### Hafnium-doped crystals that contain oxygen compared by maximum atomic spin moment, distance to the site's neighbours, change in volume per atom and gap between filled and empty levels

We calculate the maximum atomic spin moment, distance to the site's neighbours, change in volume per atom and gap between filled and empty levels of 8 hafnium-doped crystals that contain oxygen with r2SCAN in the unnamed code and collect the values in the table below.

| crystal | crystal structure | defect | max. spin moment of an atom (μB) | mean distance to neighbours (Å) | change in volume (%) | gap between filled and empty levels (eV) |
|---|---|---|---|---|---|---|
| LiLa2FeO6 | R-3 | Hf-doped, cell of 40 atoms | 2.398 | 2.44 | 0.356 | 0.1 |
| LaN3O6 | R3m | Hf-doped, cell of 50 atoms | 0.055 | 2.30 | −5.675 | 0.0 |
| LiNbO3 | R3c | Hf-doped, cell of 40 atoms | 0.261 | 2.09 | 3.081 | 0.0 |
| TaBiO4 | P-1 | Hf-doped, cell of 24 atoms | 0.210 | 2.09 | −0.674 | 0.2 |
| NbVO5 | Cm | Hf-doped, cell of 28 atoms | 0.743 | 2.06 | 1.534 | 1.1 |
| YVO4 | I4_1/a | Hf-doped, cell of 24 atoms | 0.195 | 1.97 | 2.741 | 0.0 |
| Ba3V2O8 | R-3m | Hf-doped, cell of 26 atoms | 0.391 | 1.94 | 2.818 | 0.6 |
| ScVO4 | I4_1/amd | Hf-doped, cell of 48 atoms | 0.131 | 1.93 | 2.033 | 0.0 |

We split the table: the 4 crystals that contain vanadium average 0.4 eV in gap between filled and empty levels, the others 0.1 eV. The table shows a tendency for the maximum atomic spin moment to increase with the gap between filled and empty levels. Hf-doped Ba3V2O8 breaks the pattern relative to Hf-doped LiLa2FeO6. Its gap between filled and empty levels is larger (0.6 eV against 0.1 eV), and still its maximum atomic spin moment is smaller (0.391 μB against 2.398 μB).